# Crystals that contain molybdenum: volume per atom and formation energy

The numbers below are calculated, not measured: volume per atom and formation energy for 13 crystals that contain molybdenum, obtained with PBE in VASP 6.6.1. The mean atomic mass is listed for reference. It is fixed by the composition, not computed.

```
crystal              volume per atom (Å³)  mean atomic mass (u)  formation energy (eV/atom)
Cu2MoSnS6 (R3)                       19.6                 53.41                      -0.277
Au6Pt6WMo3 (I4mm)                    16.7                176.50                       0.234
VMoGe4 (P6_222)                      16.6                 72.90                      -0.073
CoMo8Si2Sb4 (I-42m)                  16.6                 91.32                      -0.001
AgMo (Cmmm)                          16.5                101.91                       0.503
W7Mo (Pm-3)                          16.4                172.85                       0.096
Hf2TiMoSi4 (Pm)                      15.9                 76.64                      -0.613
CrMo2TeO12 (I4mm)                    15.0                 35.22                      -1.449
MoO2 (I4/m)                          14.5                 42.65                      -1.682
MgCd2MoO6 (I4/m)                     11.9                 44.11                      -1.698
Ta3WMoC5 (Imm2)                      10.9                 88.27                      -0.320
W3Mo2N5 (P-6m2)                      10.3                 81.35                      -0.188
TaV2MoCN3 (P3m1)                      9.8                 54.10                      -0.698
```

As a rough rule, crystals with a higher mean atomic mass here also tend to have a higher formation energy, though not in every case. For Ta3WMoC5 and VMoGe4, the mean atomic mass is 88.27 u and 72.90 u, and the formation energy is -0.320 eV/atom and -0.073 eV/atom. Here the crystal with the higher mean atomic mass has the lower formation energy, against the tendency. Averaged over the 3 crystals that contain oxygen, the formation energy comes to -1.610 eV/atom, compared with -0.134 eV/atom for the remaining ones.